Work function and surface energy of films with (11-20) faces

Here are 13 films with (11-20) faces with their work function and surface energy, all calculated with PBE in GPAW 26.7.0.

```
crystal	crystal structure	film	work function (eV)	surface energy (J/m²)
ZnCuSe2(11-20)	R3m	5.9 Å	5.621	0.418
MoB2(11-20)	R-3m	9.1 Å	4.846	3.034
RhGe(11-20)	wurtzite	3.7 Å	4.774	0.311
RhAgO2(11-20)	R-3m	7.8 Å	4.455	1.189
TaP(11-20)	WC type	8.3 Å	4.176	2.527
YZn4Au(11-20)	P6/mmm	4.4 Å	4.148	0.912
TaInS2(11-20)	P-6m2	10.0 Å	4.127	1.004
InPdSn(11-20)	P3m1	8.6 Å	4.076	0.576
TaC(11-20)	WC type	7.6 Å	3.989	2.497
TlBi2(11-20)	P6/mmm	5.8 Å	3.709	0.151
BaSi2(11-20)	CdI2 type	8.2 Å	3.102	0.447
HfMoN2(11-20)	P-6m2	9.1 Å	2.900	1.310
Li2Ag(11-20)	R3m	4.4 Å	2.860	0.535
```

I see no clear relation between the surface energy and the work function in this table. TlBi2(11-20) has the lowest surface energy, 0.151 J/m², and MoB2(11-20) the highest, 3.034 J/m².